A table of maximum zone-centre phonon frequency without LO shift and band gap for crystals of space group I4/mmm that contain oxygen

Here we look at 8 crystals of space group I4/mmm that contain oxygen. For each one, the table gives the maximum zone-centre phonon frequency without LO shift and band gap as calculated with PBEsol using VASP.

```
crystal,"max. phonon at Γ, no LO shift (cm⁻¹)",band gap (eV)
Ca2SiO4,743,4.3
Sr4Sb2O,306,0.9
SrLi2Ta2O7,776,2.1
Na4I2O,366,2.3
Ag4I2O,432,0.0
CsO2,1189,0.0
Ca2NbO4,687,0.0
Sr3SeO2,341,2.1
```

Within this table, knowing the maximum zone-centre phonon frequency without LO shift of a crystal does not help to predict its band gap in any clear way.

Keep in mind that PBEsol usually gives band gaps smaller than the measured values.